For 10 crystals of space group Cm that contain arsenic, I calculated mean nearest-neighbour distance and density with MACE-MPA-0 in MACE 0.3.16, and the table collects them. The column for mean atomic mass doesn't depend on the calculations at all, only on the formula.

\begin{tabular}{lrrr}
\hline
crystal & mean nearest-neighbour distance (Å) & mean atomic mass (u) & density (g/cm³) \\
\hline
Al8In2SbAs4P5 & 2.43 & 51.1 & 3.613 \\
B3AsPN & 1.76 & 25.4 & 3.968 \\
Al2Ga4As3P3 & 2.41 & 54.2 & 4.037 \\
Al2InAs3 & 2.50 & 65.6 & 4.303 \\
Al3InB2As6 & 2.28 & 55.6 & 4.352 \\
AlIn5As2P4 & 2.51 & 72.9 & 4.577 \\
AlGa4BAs6 & 2.36 & 63.9 & 4.805 \\
GaIn3As2P2 & 2.53 & 78.2 & 4.893 \\
AlIn2TlSbAs3 & 2.62 & 100.9 & 5.611 \\
WMoSbAsP2 & 2.46 & 89.7 & 8.739 \\
\hline
\end{tabular}

For Al8In2SbAs4P5 the density is 3.613 g/cm³, the lowest in the set, whereas WMoSbAsP2 reaches 8.739 g/cm³, the highest. There is a tendency for mean atomic mass and density to rise together: where the mean atomic mass is higher, the density is usually higher too. Al8In2SbAs4P5 goes against this: its mean atomic mass is higher than that of B3AsPN (51.1 u against 25.4 u), yet its density is lower, 3.613 g/cm³ against 3.968 g/cm³. The reason Al8In2SbAs4P5 is less dense than B3AsPN despite its heavier atoms is the volume per atom, 23.483 Å³ for Al8In2SbAs4P5 against 10.626 Å³ for B3AsPN. Since density is mass divided by that volume, the larger volume wins. If you take the 3 crystals that contain antimony, their density averages 5.988 g/cm³, while the rest come to 4.419 g/cm³.